## Crystals of three elements, band gap and effective electron mass from calculation

We report calculated band gap and effective electron mass for 9 crystals of three elements. Calculations used PBE in VASP 6.6.1. Geometries were taken from a preceding PBE+D3(BJ) relaxation. The mean atomic mass is not a calculated quantity. It follows directly from the chemical formula.

```
crystal  structure  band gap (eV)  electron mass (mₑ)  mean atomic mass (u)
Sn3Se5S       P3m1          0.465               0.275                  87.0
Mo4Se7S       P3m1          0.583               0.597                  80.7
ZnPbSe2        R3m          0.621               0.172                 107.6
GaInSe2       C2/m          0.665               0.188                  85.6
Ga4SeS3       P3m1          1.325               0.175                  56.8
CdHgCl4       C2/m          2.328               0.421                  75.8
ZnCdCl4       C2/m          3.672               0.376                  53.3
ZnCdCl4       P2/m          3.689               0.374                  53.3
MgCdCl4       C2/m          3.922               0.454                  46.4
```

The data show a general trend of mean atomic mass falling with increasing band gap. ZnPbSe2 deviates from this trend: its band gap (0.621 eV) exceeds that of Sn3Se5S (0.465 eV), yet its mean atomic mass (107.6 u) is higher than that of Sn3Se5S (87.0 u).

PBE generally underestimates band gaps relative to experiment.